Table of crystals that contain niobium: mean nearest-neighbour distance, formation energy and density

This table covers 15 crystals that contain niobium. For each, the mean nearest-neighbour distance, formation energy and density were computed with r2SCAN. The unnamed code was used.

```json
[
  {"crystal": "Hf2NbO6", "structure": "P-3m1", "mean nearest-neighbour distance (Å)": 2.172, "formation energy (eV/atom)": -3.306, "density (g/cm³)": 9.5},
  {"crystal": "Sr2Nb2O7", "structure": "C2/m", "mean nearest-neighbour distance (Å)": 1.963, "formation energy (eV/atom)": -3.129, "density (g/cm³)": 4.0},
  {"crystal": "Zr3HfNb4N8", "structure": "P-6m2", "mean nearest-neighbour distance (Å)": 2.228, "formation energy (eV/atom)": -1.565, "density (g/cm³)": 8.6},
  {"crystal": "Nb3S4", "structure": "P6_3/m", "mean nearest-neighbour distance (Å)": 2.479, "formation energy (eV/atom)": -1.327, "density (g/cm³)": 4.9},
  {"crystal": "Nb5C2N3", "structure": "R-3m", "mean nearest-neighbour distance (Å)": 2.200, "formation energy (eV/atom)": -0.975, "density (g/cm³)": 8.0},
  {"crystal": "HfNbMo2N4", "structure": "P4/mmm", "mean nearest-neighbour distance (Å)": 2.175, "formation energy (eV/atom)": -0.833, "density (g/cm³)": 10.1},
  {"crystal": "Nb6PbS16", "structure": "Amm2", "mean nearest-neighbour distance (Å)": 2.379, "formation energy (eV/atom)": -0.806, "density (g/cm³)": 4.0},
  {"crystal": "NbAgS3", "structure": "R-3", "mean nearest-neighbour distance (Å)": 2.386, "formation energy (eV/atom)": -0.719, "density (g/cm³)": 4.7},
  {"crystal": "TiNbInC", "structure": "P6_3mc", "mean nearest-neighbour distance (Å)": 2.361, "formation energy (eV/atom)": -0.714, "density (g/cm³)": 7.3},
  {"crystal": "Ti3Nb3C4", "structure": "P3m1", "mean nearest-neighbour distance (Å)": 2.133, "formation energy (eV/atom)": -0.662, "density (g/cm³)": 6.1},
  {"crystal": "Nb2Al3Ni", "structure": "P6_3/mmc", "mean nearest-neighbour distance (Å)": 2.571, "formation energy (eV/atom)": -0.581, "density (g/cm³)": 6.1},
  {"crystal": "NbVSe4", "structure": "Pmma", "mean nearest-neighbour distance (Å)": 2.406, "formation energy (eV/atom)": -0.565, "density (g/cm³)": 3.4},
  {"crystal": "Ti2NbRu4Mo", "structure": "Pmmm", "mean nearest-neighbour distance (Å)": 2.645, "formation energy (eV/atom)": -0.426, "density (g/cm³)": 9.7},
  {"crystal": "Nb5VAs2", "structure": "P-4m2", "mean nearest-neighbour distance (Å)": 2.596, "formation energy (eV/atom)": -0.414, "density (g/cm³)": 8.5},
  {"crystal": "TaNb7", "structure": "I4/mmm", "mean nearest-neighbour distance (Å)": 2.850, "formation energy (eV/atom)": -0.003, "density (g/cm³)": 9.6}
]
```

The formation energy and the mean nearest-neighbour distance tend to rise together. A higher formation energy is mostly found with a larger mean nearest-neighbour distance. One exception is Ti3Nb3C4 compared with Nb3S4: Ti3Nb3C4 has the higher formation energy of the two (-0.662 eV/atom against -1.327 eV/atom), yet its mean nearest-neighbour distance is smaller (2.133 Å against 2.479 Å). At the top of the range in formation energy stands TaNb7, with -0.003 eV/atom. At the bottom stands Hf2NbO6, with -3.306 eV/atom.